## Films with (010) faces and their ionisation energy and minimum direct gap

All entries are calculated values: the ionisation energy and minimum direct gap of 10 films with (010) faces, computed with PBE using VASP.

```
crystal          crystal structure             film  ionisation energy (eV)  minimum direct gap (eV)
Sb2Te2S(010)                  C2/m            6.2 Å                   4.762                    0.287
Sc3Al2N5(010)                 Immm            8.9 Å                   3.883                    0.719
GaIn2AsP2(010)                Imm2            8.3 Å                   5.017                    0.948
AlGaInBSb4(010)                 Cm            4.3 Å                   5.045                    1.161
Sc3AlInN5(010)                Imm2            4.5 Å                   3.904                    1.390
SiGe(010)                     Imm2  5.9 Å, H-capped                   4.761                    1.573
BiSI(010)                     Pnma            6.2 Å                   5.593                    1.619
Al3AsP2(010)                  Imm2           11.8 Å                   5.472                    1.656
Mg2ZnO3(010)                  Immm            6.4 Å                   5.042                    2.322
Sc2TiSiO7(010)                  Cm            8.8 Å                   6.366                    3.806
```

The ionisation energy ranges from 3.883 eV for Sc3Al2N5(010) to 6.366 eV for Sc2TiSiO7(010). A higher ionisation energy is, for most entries, accompanied by a larger minimum direct gap. One exception concerns Sb2Te2S(010) and Sc3AlInN5(010). The ionisation energy is higher for Sb2Te2S(010) (4.762 eV) than for Sc3AlInN5(010) (3.904 eV), whereas the minimum direct gap is smaller for Sb2Te2S(010) (0.287 eV) than for Sc3AlInN5(010) (1.390 eV). The mean ionisation energy is 4.576 eV for the 4 crystals that contain aluminium and 5.257 eV for all other crystals in the table.